## Crystals of space group Cm that contain sulfur and their computed formation energy, density, volume per atom and density of states near the Fermi level

The table lists formation energy, density, volume per atom and density of states near the Fermi level for 10 crystals of space group Cm that contain sulfur. All values were calculated with PBE+D3(BJ) in VASP.

\begin{tabular}{lrrrr}
\hline
crystal & formation energy (eV/atom) & density (g/cm³) & volume per atom (Å³) & DOS within 0.2 eV of the Fermi level (states/eV per atom) \\
\hline
ZrMoS4 & -1.133 & 4.64 & 18.821 & 0.558 \\
ZrTaSnS6 & -1.071 & 5.08 & 21.200 & 0.244 \\
NbWS4 & -1.055 & 6.31 & 17.765 & 0.447 \\
ReMoSe2S2 & -0.553 & 7.62 & 18.313 & 0.427 \\
TaSbS4 & -0.593 & 5.57 & 21.404 & 0.218 \\
ZrSnSe2S2 & -0.907 & 5.01 & 23.884 & 0.187 \\
TiSnSe3S & -0.728 & 5.25 & 22.953 & 0.309 \\
Re2SeS3 & -0.403 & 8.46 & 17.923 & 0.281 \\
NbW2S6 & -1.022 & 6.85 & 17.581 & 0.330 \\
NbCrS4 & -0.956 & 4.48 & 16.858 & 0.497 \\
\hline
\end{tabular}

- The highest density of states near the Fermi level belongs to ZrMoS4. The lowest belongs to ZrSnSe2S2.
- Crystals with a higher density of states near the Fermi level mostly have a smaller volume per atom.
- The tendency does not hold for ZrMoS4 and NbW2S6. ZrMoS4 has a higher density of states near the Fermi level (0.558 states/eV per atom vs. 0.330 states/eV per atom). Its volume per atom is nonetheless larger (18.821 Å³ vs. 17.581 Å³).